### Calculated density, volume per atom and formation energy for crystals of space group P3m1 that contain arsenic

Calculated values of density, volume per atom and formation energy for 11 crystals of space group P3m1 that contain arsenic follow. Method: LDA, program: CP2K 2026.2. The column of mean atomic mass was taken from the formulas, not computed.

```
crystal      density (g/cm³)  mean atomic mass (u)  volume per atom (Å³)  formation energy (eV/atom)
Al6As3P2N              3.310                    39                 19.34                      -0.548
Ni3Si5As               5.432                    43                 13.30                      -0.306
AlBAs2                 4.420                    47                 17.62                      -0.011
Ca2AsCl                2.806                    48                 28.19                      -1.780
Ga3In3As2N4            6.342                    63                 16.57                      -0.108
In6AsP2N3              5.980                    72                 20.08                      -0.023
Ga6SbAs5               5.466                    76                 23.16                      -0.280
Ga4SbAs3               5.503                    78                 23.59                      -0.248
Ga2SbAs                5.583                    84                 24.99                      -0.194
In6SbAs5               5.728                    99                 28.64                      -0.177
In4SbAs3               5.745                   101                 29.11                      -0.158
```

A higher density tends to go with a higher formation energy in this set. Ga2SbAs and AlBAs2 go against this: Ga2SbAs has the higher density (5.583 g/cm³ against 4.420 g/cm³), yet its formation energy is lower, -0.194 eV/atom against -0.011 eV/atom. The formation energy is highest for AlBAs2 at -0.011 eV/atom and lowest for Ca2AsCl at -1.780 eV/atom.

Some of these crystals exist only on paper, and calculations of this kind do not show which of them can be made.